## Calculated band gap, lattice parameter b and lattice parameter a of crystals of space group Imm2 that contain selenium

For 7 crystals of space group Imm2 that contain selenium, the table gives the band gap, lattice parameter b and lattice parameter a obtained from rVV10 calculations in the unnamed code. Some of these crystals exist only on paper, and calculations like these do not tell whether all of them can be made.

```
crystal      band gap (eV)    b (Å)  a (Å)
Mo3SnTe6Se2           0.00  30.2642   3.45
WMo3Te6Se2            0.71  28.1846   3.54
NbMo3Te6Se2           0.00  27.9774   3.57
WMo3Te4Se4            0.70  27.6735   3.47
W2TeSe3               0.89  27.2137   3.41
W3MoSe8               0.88  26.3317   3.35
WMo3Se8               0.81  26.2721   3.36
```

Among these crystals, NbMo3Te6Se2 has the largest lattice parameter a, at 3.57 Å, while W3MoSe8 has the smallest, at 3.35 Å. Where the lattice parameter b is larger, the lattice parameter a is usually larger too. The tendency does not hold for Mo3SnTe6Se2 and NbMo3Te6Se2. Of the two, Mo3SnTe6Se2 has the larger lattice parameter b (30.2642 Å against 27.9774 Å), while its lattice parameter a is smaller: 3.45 Å against 3.57 Å.